Below are the ionisation energy and electron affinity of 11 films that contain nitrogen. These were computed, not measured. We used PBEsol as run in VASP.

| crystal | crystal structure | film | ionisation energy (eV) | electron affinity (eV) |
|---|---|---|---|---|
| Ca2BrN(11-20) | R-3m | 3.7 Å | 2.972 | 1.82 |
| LiMgN(101) | – | 12 Å, Li at the surface | 3.272 | 2.00 |
| Sc2AlN3(001) | Immm | 18.3 Å | 3.357 | 2.80 |
| Sc3In2N5(100) | C2/m | 9.3 Å | 3.720 | 3.56 |
| ScInN2(010) | Cm | 5.3 Å | 4.449 | 3.47 |
| BeInN(001) | Cmce | 7.5 Å | 4.452 | 4.33 |
| Sc2GaIn2N5(100) | – | 9 Å, Ga at the surface | 4.671 | 4.63 |
| Y2Al3Ga5N10(110) | – | 10 Å, Y at the surface | 4.713 | 4.36 |
| SiGeSnN4(100) | P2_1/m | 14.2 Å | 5.042 | 4.94 |
| GaBN2(11-20) | R3m | 5.8 Å | 5.395 | 3.32 |
| ZnGeN2(010) | Pna2_1 | 9.6 Å | 6.036 | 4.40 |

Ionisation energy and electron affinity tended to rise together. A higher ionisation energy usually came with a larger electron affinity. The tendency failed for GaBN2(11-20) and BeInN(001). GaBN2(11-20) had a higher ionisation energy (5.395 eV against 4.452 eV). But its electron affinity of 3.32 eV was smaller than the 4.33 eV of BeInN(001).